In this example, 7 crystals of space group P-42m are compared. Their degree of spin polarisation near the Fermi level and maximum atomic spin moment were calculated with PBEsol, using VASP. Unlike the other values, the mean atomic mass is not a calculated result. It is taken from the formula.

```
crystal   degree of spin polarisation (%)  mean atomic mass (u)  max. spin moment of an atom (μB)
Co8PN                               27.95                    52                               1.1
Co8BN                               55.11                    50                               1.2
Co8SiN                              21.51                    51                               1.2
Co8GeN                              27.89                    56                               1.3
Ga2FeTe4                            58.68                   101                               3.0
Ga2FeS4                             99.97                    46                               3.2
Ga2FeSe4                            98.59                    73                               3.2
```

A larger maximum atomic spin moment mostly goes with a higher degree of spin polarisation near the Fermi level in this table, but not in every case. An exception to this tendency is formed by Co8SiN and Co8PN. The maximum atomic spin moment of Co8SiN is larger (1.2 μB against 1.1 μB), yet its degree of spin polarisation near the Fermi level (21.51 %) is lower than that of Co8PN (27.95 %).